Band gap, formation energy and mean nearest-neighbour distance of crystals of space group P6_3/mmc that contain arsenic

The table lists the band gap, formation energy and mean nearest-neighbour distance of 8 crystals of space group P6_3/mmc that contain arsenic, calculated with PBEsol in SIESTA. Mean atomic masses are given for reference and follow from the formulae.

```
crystal,band gap (eV),formation energy (eV/atom),mean nearest-neighbour distance (Å),mean atomic mass (u)
Nb2AsC,0.000,-0.7488,2.33,68
BeInAs,0.000,0.0608,2.54,66
ScAs,0.000,-1.1838,2.66,60
V2AsC,0.000,-0.6306,2.18,47
K2NaAs,0.276,-0.4496,3.25,44
NaBeAs,1.317,-0.3656,2.50,36
LiBeAs,1.278,-0.4067,2.40,30
Li3As,0.608,-0.7258,2.55,24
```

- Splitting the table, the 3 crystals that contain beryllium give a mean band gap of 0.865 eV, and the rest give 0.177 eV.
- Where the band gap is larger, the mean atomic mass is mostly lower.
- NaBeAs and Li3As run against this: NaBeAs has the larger band gap (1.317 eV against 0.608 eV), yet its mean atomic mass is higher, 36 u against 24 u.